The table below lists the density of states near the Fermi level, elastic constant C44, elastic constant C11 and longitudinal speed of sound of 10 crystals that contain arsenic. All values were calculated with PBEsol in CP2K.

| crystal | DOS within 0.2 eV of the Fermi level (states/eV per atom) | C44 (GPa) | C11 (GPa) | longitudinal speed of sound (km/s) |
|---|---|---|---|---|
| VNiAs (half-Heusler) | 0.897 | 48.2 | 200.1 | 5.4 |
| TiAs (rock salt) | 0.753 | 40.1 | 304.5 | 6.0 |
| InAs (rock salt) | 0.574 | 16.6 | 148.3 | 4.0 |
| In2SbAs (P-4m2) | 0.408 | 28.2 | 80.1 | 3.7 |
| TaAs (P-62m) | 0.370 | 71.0 | 176.0 | 4.3 |
| Rh2As (antifluorite) | 0.352 | 59.2 | 383.6 | 5.7 |
| BaTaAsO2 (P4/mmm) | 0.218 | 49.1 | 254.8 | 5.4 |
| NbSiAs (P4/nmm) | 0.197 | 77.5 | 294.8 | 6.7 |
| In2AsN (P-4m2) | 0.178 | 31.6 | 113.6 | 4.3 |
| CaAuAs (half-Heusler) | 0.067 | 20.9 | 98.8 | 3.6 |

Crystals with a higher longitudinal speed of sound tended to have a higher elastic constant C11 as well. This did not hold for NbSiAs and Rh2As. The longitudinal speed of sound of NbSiAs was higher, 6.7 km/s against 5.7 km/s, yet its elastic constant C11 was lower, 294.8 GPa against 383.6 GPa. The longitudinal speed of sound ranged from 3.6 km/s for CaAuAs to 6.7 km/s for NbSiAs. The mean longitudinal speed of sound was 4.0 km/s for the 3 crystals that contain indium and 5.3 km/s for the remaining ones.